Below are 11 crystals that contain praseodymium. The columns give their formation energy and net spin moment per atom outside the frozen 4f shells. These values come from PBE+U calculations in VASP 6.6.1. The mean atomic mass is a property of the formula. The calculations do not produce it.

| crystal | structure | formation energy (eV/atom) | net moment per atom, without frozen 4f (μB) | mean atomic mass (u) |
|---|---|---|---|---|
| PrFe2F8 | Fmm2 | -3.250 | 0.1 | 36.8 |
| CaPrCrO4 | Cmc2_1 | -3.147 | 0.0 | 42.4 |
| LaPrCr2O6 | Pmc2_1 | -3.164 | 0.0 | 48.0 |
| Ba2PrMn3O9 | P-3c1 | -2.602 | 0.7 | 48.3 |
| BaPrMn2O6 | P4/mmm | -2.714 | 0.7 | 48.4 |
| SrPr2Ni2O7 | Cmcm | -2.541 | 0.2 | 49.9 |
| Pr3Mn4PbO12 | Pm | -2.638 | 0.8 | 52.1 |
| PrEu4B3O10 | Cm | -3.277 | 1.6 | 52.3 |
| Pr2NiPtO6 | P2_1/c | -2.491 | 0.2 | 63.2 |
| PrEuCuS3 | Pnma | -1.899 | 1.2 | 75.4 |
| PrEuAg5Si | Cmcm | -0.249 | 0.9 | 107.5 |

Crystals with a higher mean atomic mass mostly have a higher formation energy as well. This is a tendency, not a strict rule. An exception: PrEu4B3O10 has a mean atomic mass of 52.3 u, above the 48.3 u of Ba2PrMn3O9. Its formation energy, -3.277 eV/atom, is lower than the -2.602 eV/atom of Ba2PrMn3O9. Consider the 8 crystals that contain oxygen. On average their formation energy is -2.822 eV/atom. The other crystals average -1.799 eV/atom.